The shortest interatomic distance and bulk modulus given here for 8 crystals of two elements were calculated, with PBEsol as the method and the unnamed code as the code. Unlike the other columns, the mean atomic mass is simply worked out from the formula.

| crystal | structure | mean atomic mass (u) | shortest distance (Å) | bulk modulus (GPa) |
|---|---|---|---|---|
| CaSi2 | I4_1/amd | 32.1 | 2.29 | 62 |
| TiAl3 | I4/mmm | 32.2 | 2.70 | 111 |
| VN | P-6m2 | 32.5 | 2.04 | 361 |
| Ti3Al | P6_3/mmc | 42.6 | 2.79 | 122 |
| Nb4N3 | I4/mmm | 59.1 | 2.15 | 304 |
| LaN | rock salt | 76.5 | 2.62 | 131 |
| ScAu | CsCl type | 121.0 | 2.91 | 117 |
| W2C | Pnnm | 126.6 | 2.10 | 355 |

The shortest interatomic distance ranges from 2.04 Å for VN to 2.91 Å for ScAu. In most cases, the crystal with the larger shortest interatomic distance has the lower bulk modulus. An example that does not fit is Ti3Al, whose shortest interatomic distance (2.79 Å) is larger than that of CaSi2 (2.29 Å), although its bulk modulus (122 GPa) is higher than that of CaSi2 (62 GPa).